rev-vdW-DF2 calculations in VASP give the lattice parameter a and formation energy shown below for 11 crystals of space group P4mm that contain oxygen.

| crystal | a (Å) | formation energy (eV/atom) |
|---|---|---|
| NiSbO3 | 3.6973 | -1.061 |
| Mn2GePbO6 | 3.7222 | -1.517 |
| ZrTi2Pb3O9 | 3.9817 | -2.575 |
| ZnCuO2 | 3.9002 | -0.857 |
| CdGe2SnO4 | 3.2600 | -1.074 |
| ZrSn2Pb3O9 | 4.1312 | -1.943 |
| CdPbO2 | 4.2629 | -1.029 |
| RuBiO3 | 4.0665 | -0.997 |
| LiGaO2 | 3.7917 | -1.675 |
| VSbO3 | 3.9962 | -1.793 |
| Zn2GePbO4 | 3.9124 | -1.144 |

Of all entries, ZnCuO2 has the highest formation energy, at -0.857 eV/atom, and ZrTi2Pb3O9 the lowest, at -2.575 eV/atom. Across these crystals, the lattice parameter a says little about the formation energy. Similar lattice parameter a, different formation energy: ZrTi2Pb3O9 has 3.9817 Å and -2.575 eV/atom, VSbO3 has 3.9962 Å and -1.793 eV/atom.